### Calculated formation energy and minimum optical phonon frequency of crystals that contain lanthanum

This table gives formation energy and minimum optical phonon frequency for 12 crystals that contain lanthanum. They were computed in UPET 0.3.1 at the PET-OMAD-S level.

| crystal | formation energy (eV/atom) | min. optical phonon at Γ (cm⁻¹) |
|---|---|---|
| LaSc3InN5 (Imm2) | −1.347 | −67 |
| La2Sc3N5 (Immm) | −1.605 | −56 |
| La2WS6 (R-3) | −1.191 | −28 |
| LiLaSnP2 (Pmmm) | −0.743 | 26 |
| CaLaSn6 (P4/mmm) | −0.520 | 45 |
| LaAgSb2 (P4/nmm) | −0.743 | 48 |
| LaPb3 (Cu3Au type) | −0.372 | 51 |
| CaLaAg4Ge4 (C2/m) | −0.435 | 53 |
| La2ScGa9 (P-3m1) | −0.484 | 56 |
| RbLaCl4 (R-3m) | −2.057 | 75 |
| LaIr2Si2 (I4/mmm) | −1.079 | 105 |
| LaScP (I4/mmm) | −1.063 | 109 |

Sorting the crystals by minimum optical phonon frequency reveals no clear pattern in the formation energy. At −0.372 eV/atom, the formation energy of LaPb3 is the highest in the table. The lowest is that of RbLaCl4, at −2.057 eV/atom. Negative entries in the phonon table denote imaginary frequencies, which show that the structure is not stable in this form.